### Crystals of two elements and their minimum optical phonon frequency, volume per atom and bulk modulus

This section reports the minimum optical phonon frequency, volume per atom and bulk modulus of 18 crystals of two elements. The values were computed at the PBEsol level using VASP.

| crystal | structure | min. optical phonon at Γ (cm⁻¹) | volume per atom (Å³) | bulk modulus (GPa) |
|---|---|---|---|---|
| LaN | P6_3/mmc | -239.5 | 20.92 | 109.6 |
| SnS | Pnma | 39.1 | 23.41 | 38.5 |
| OsRe3 | Pm-3n | 60.7 | 14.61 | 397.3 |
| CaMg2 | P6_3/mmc | 92.6 | 27.61 | 31.6 |
| Ta2Mo3 | I4/mmm | 92.8 | 16.14 | 255.3 |
| AgSn2 | fluorite | 95.1 | 24.81 | 66.5 |
| TiAl3 | P4/mmm | 102.4 | 16.12 | 95.7 |
| LaNi2 | cubic Laves | 103.8 | 15.77 | 117.0 |
| Ga2Hg | antifluorite | 111.4 | 21.77 | 51.5 |
| Si7Ge | I-42m | 121.2 | 20.35 | 90.8 |
| WMo3 | P4/mmm | 134.8 | 15.44 | 294.7 |
| V3Ir | Pm-3n | 136.3 | 13.23 | 260.9 |
| CuPt | P4/mmm | 168.1 | 13.27 | 225.7 |
| TaC | P6_3/mmc | 177.2 | 12.89 | 269.9 |
| Li3Zn | Fm-3m | 179.2 | 15.86 | 25.2 |
| Ti2Ni | antifluorite | 228.2 | 15.97 | 129.1 |
| ReO3 | ReO3 type | 362.7 | 13.37 | 258.9 |
| LuH2 | fluorite | 1000.8 | 10.19 | 98.3 |

The bulk modulus and the volume per atom tend to move in opposite directions. The tendency does not hold for WMo3 and LuH2: WMo3 has the higher bulk modulus, 294.7 GPa against 98.3 GPa, but a larger volume per atom, 15.44 Å³ against 10.19 Å³. The bulk modulus ranges from 25.2 GPa for Li3Zn to 397.3 GPa for OsRe3.

Imaginary phonon frequencies appear in the table with a minus sign. A structure with such a mode is not stable in its present form.